For 9 crystals of space group I4/mmm that contain chlorine, band gap, formation energy and effective electron mass were calculated with r2SCAN, using GPAW 26.7.0. The mean atomic mass is not a calculated result. It follows from the formula.

| crystal | band gap (eV) | formation energy (eV/atom) | mean atomic mass (u) | electron mass (mₑ) |
|---|---|---|---|---|
| Tl2CdCl4 | 3.362 | -1.244 | 94.7 | 0.392 |
| ScAg3Cl4F2 | 3.021 | -1.604 | 54.8 | 0.598 |
| Bi2Cl5F | 1.585 | -1.283 | 76.8 | 0.181 |
| Cs2SnBr2Cl4 | 2.525 | -1.728 | 76.2 | 0.529 |
| Cs2Sr2BrCl5 | 5.420 | -2.583 | 69.8 | 0.414 |
| Cs2SnBr4Cl2 | 1.999 | -1.653 | 86.1 | 0.474 |
| Cs2Sn2BrCl5 | 0.808 | -1.608 | 76.0 | 0.153 |
| Cs2SnPbBr4Cl2 | 1.280 | -1.591 | 98.2 | 0.186 |
| Cs2SnPbBr2Cl4 | 1.301 | -1.645 | 89.3 | 0.186 |

- A larger band gap is mostly found in crystals whose effective electron mass is larger.
- An exception: ScAg3Cl4F2 has a larger effective electron mass than Cs2Sr2BrCl5 (0.598 mₑ against 0.414 mₑ), while its band gap is smaller (3.021 eV against 5.420 eV).
- Cs2SnBr2Cl4 and Tl2CdCl4 likewise go against the tendency. The effective electron mass of Cs2SnBr2Cl4 is larger (0.529 mₑ against 0.392 mₑ), and still its band gap is smaller (2.525 eV against 3.362 eV).
- Of all crystals here, ScAg3Cl4F2 has the largest effective electron mass and Cs2Sn2BrCl5 the smallest.